The table lists 10 sheets that contain phosphorus with their net spin moment per atom and energy above the bulk. We calculated these values with PBE+D3(BJ), using VASP 6.6.1.

<table>
<tr><th>crystal</th><th>form</th><th>net moment per atom (μB)</th><th>energy above the bulk (J/m²)</th></tr>
<tr><td>VPBr</td><td>4 layers</td><td>0.14</td><td>0.7</td></tr>
<tr><td>Fe2PBr</td><td>2 layers</td><td>1.15</td><td>0.6</td></tr>
<tr><td>TiPS3</td><td>2 layers</td><td>0.14</td><td>0.4</td></tr>
<tr><td>V2AsPS6</td><td>2 layers</td><td>0.40</td><td>0.4</td></tr>
<tr><td>VBiP2Br2</td><td>single layer</td><td>0.03</td><td>0.4</td></tr>
<tr><td>CaNiPI</td><td>2 layers</td><td>0.11</td><td>0.4</td></tr>
<tr><td>NiPSeS2</td><td>2 layers</td><td>0.37</td><td>0.4</td></tr>
<tr><td>NiPS3</td><td>single layer</td><td>0.39</td><td>0.4</td></tr>
<tr><td>MgTiP2S6</td><td>2 layers</td><td>0.18</td><td>0.4</td></tr>
<tr><td>VAgP2Se6</td><td>2 layers</td><td>0.20</td><td>0.3</td></tr>
</table>

Knowing the energy above the bulk of a crystal here does not indicate its net spin moment per atom in any clear way. The net spin moment per atom spans from 0.03 μB for VBiP2Br2 to 1.15 μB for Fe2PBr.